## Band gap and maximum atomic spin moment of crystals of three elements

This table holds calculated band gap and maximum atomic spin moment for 6 crystals of three elements. The method is optB86b-vdW+U, and the program is VASP. Structure relaxation was done separately, with r2SCAN.

```json
[
  {"crystal": "CoPtH6", "structure": "R-3", "band gap (eV)": 0.00, "max. spin moment of an atom (μB)": 2.1},
  {"crystal": "Li2MnN2", "structure": "P-3m1", "band gap (eV)": 0.83, "max. spin moment of an atom (μB)": 3.3},
  {"crystal": "CoPtBr6", "structure": "R-3", "band gap (eV)": 0.86, "max. spin moment of an atom (μB)": 2.5},
  {"crystal": "CoPtCl6", "structure": "R-3", "band gap (eV)": 1.25, "max. spin moment of an atom (μB)": 2.6},
  {"crystal": "CoPtF6", "structure": "R-3", "band gap (eV)": 2.03, "max. spin moment of an atom (μB)": 2.8},
  {"crystal": "TiMnO3", "structure": "R3c", "band gap (eV)": 2.46, "max. spin moment of an atom (μB)": 4.6}
]
```

Crystals with a larger band gap mostly have a larger maximum atomic spin moment too. Li2MnN2 and CoPtCl6 are one counterexample. The band gap of CoPtCl6 (1.25 eV) is larger than that of Li2MnN2 (0.83 eV), but the maximum atomic spin moment of CoPtCl6 (2.6 μB) is smaller than that of Li2MnN2 (3.3 μB).

CoPtF6 2.03 eV, CoPtCl6 1.25 eV, CoPtBr6 0.86 eV. Going down the group, the band gap falls at each step. The band gap ranges from 0.00 eV for CoPtH6 up to 2.46 eV for TiMnO3.